Computed ionisation energy, electron affinity and minimum direct gap for a set of sheets that contain tungsten

Each row gives the ionisation energy, electron affinity and minimum direct gap of one of 12 sheets that contain tungsten, as calculated with HSE06@PBE in GPAW 26.7.0. Before these calculations, each structure was relaxed with PBE+D3(BJ).

```
crystal                             form  ionisation energy (eV)  electron affinity (eV)  minimum direct gap (eV)
WMoO4                           2 layers                     6.7                   4.977                    2.315
W2MoS6                      single layer                     6.0                   3.523                    2.442
W2MoSe2S4                   single layer                     5.7                   3.371                    2.325
WSe2       turned 180°, Se over a hollow                     5.2                   3.300                    2.299
ZnWO4                           2 layers                     8.9                   3.666                    5.410
WMo2Se2S4                   single layer                     5.7                   3.453                    2.294
Au2WS4                      single layer                     5.5                   3.625                    2.007
WMoS4                           4 layers                     5.4                   3.899                    2.050
WMoSe4                          5 layers                     5.0                   3.653                    1.600
WMoTe4                      single layer                     4.9                   3.215                    1.674
WTeSe                           4 layers                     4.2                   3.198                    1.968
WS2                turned 180°, S over S                     5.7                   3.512                    2.477
```

Crystals with a larger minimum direct gap mostly have a higher ionisation energy as well. An exception: WS2, with minimum direct gap 2.477 eV, has an ionisation energy of 5.7 eV, while WMoO4, with minimum direct gap 2.315 eV, has 6.7 eV. So WS2 has the larger minimum direct gap, but its ionisation energy is lower. One more exception: for WSe2 the minimum direct gap is larger than for Au2WS4, 2.299 eV compared with 2.007 eV, but the ionisation energy is lower, 5.2 eV compared with 5.5 eV. Minimum direct gap ranges from 1.600 eV for WMoSe4 to 5.410 eV for ZnWO4.